### Point defects in crystals that contain oxygen and their maximum atomic spin moment and maximum gap near the Fermi level

The table lists the maximum atomic spin moment and maximum gap near the Fermi level of 6 point defects in crystals that contain oxygen. We calculate all values with revTPSS in VASP. We first relax all structures with PBE and then carry out the calculations on them.

| crystal | crystal structure | defect | max. spin moment of an atom (μB) | max. gap near the Fermi level (eV) |
|---|---|---|---|---|
| ZrHf2MoO8 | Amm2 | O vacancy (site 4 of 6), cell of 23 atoms | 2.55 | 1.4 |
| TaNbO5 | Pm | Mo-doped, cell of 28 atoms | 0.79 | 1.3 |
| YTaO4 | P2/c | Y vacancy, cell of 23 atoms | 0.43 | 2.9 |
| SiGeO4 | C2 | P-doped, cell of 36 atoms | 0.39 | 1.6 |
| Na2PtO3 | Fddd | Ga-doped, cell of 24 atoms | 0.21 | 1.7 |
| SrCaW2O8 | I-4 | V-doped, cell of 24 atoms | 0.20 | 3.4 |

The maximum atomic spin moment and the maximum gap near the Fermi level mostly move in opposite directions: a larger maximum atomic spin moment usually comes with a smaller maximum gap near the Fermi level. Compared with Mo-doped TaNbO5, the O vacancy in ZrHf2MoO8 goes against the trend. It has a larger maximum atomic spin moment, 2.55 μB instead of 0.79 μB, and still its maximum gap near the Fermi level of 1.4 eV is larger than the 1.3 eV of Mo-doped TaNbO5. The largest maximum gap near the Fermi level we find is that of V-doped SrCaW2O8, 3.4 eV, and the smallest maximum gap near the Fermi level is that of Mo-doped TaNbO5, 1.3 eV.